# Table of films that contain antimony with ionisation energy, electron affinity and surface energy

Here we collect ionisation energy, electron affinity and surface energy of 13 films that contain antimony, each value calculated with PBE using the unnamed code.

```
crystal             crystal structure    film  ionisation energy (eV)  electron affinity (eV)  surface energy (J/m²)
Ge2BiSbTe5(010)                    Cm  12.3 Å                    4.60                   4.022                   0.11
AuGe2SbTe5(11-20)                P3m1   8.6 Å                    4.66                   4.286                   0.18
Sb4Te3Se3(010)                   C2/m   8.3 Å                    5.04                   3.973                   0.18
BaSrPt2Sb6(110)                  Amm2   5.3 Å                    3.56                   3.537                   0.21
Bi2Sb2Te5Se(010)                   Cm   8.6 Å                    4.95                   4.032                   0.25
Ga3InSb2As2(11-20)               P3m1  10.7 Å                    4.69                   4.126                   0.28
In6Sb3AsP2(10-10)                P31m  20.1 Å                    4.52                   4.390                   0.29
In3Sb2As(010)                    Imm2  20.7 Å                    4.55                   4.501                   0.35
InSb(110)                 zinc blende   7.0 Å                    4.60                   4.265                   0.37
Al3In2Sb5(11-20)                  R3m   6.8 Å                    4.80                   4.588                   0.46
Ga3Sb2P(010)                     Imm2   6.3 Å                    4.82                   4.717                   0.51
Al3InSb2P2(010)                    Cm   6.3 Å                    5.20                   4.818                   0.60
Al4SbAsP2(11-20)                  R3m   6.1 Å                    5.12                   5.030                   0.70
```

Al4SbAsP2(11-20) has the largest electron affinity in the table, at 5.030 eV, and BaSrPt2Sb6(110) the smallest, at 3.537 eV. The table shows the electron affinity mostly following the surface energy: higher surface energy, larger electron affinity.

Bi2Sb2Te5Se(010) and AuGe2SbTe5(11-20) do not fit the tendency. With the higher surface energy (0.25 J/m² against 0.18 J/m²), Bi2Sb2Te5Se(010) still has the smaller electron affinity (4.032 eV against 4.286 eV). We split the table: 3 crystals contain aluminium and average 4.812 eV for the electron affinity, the remaining ones 4.185 eV.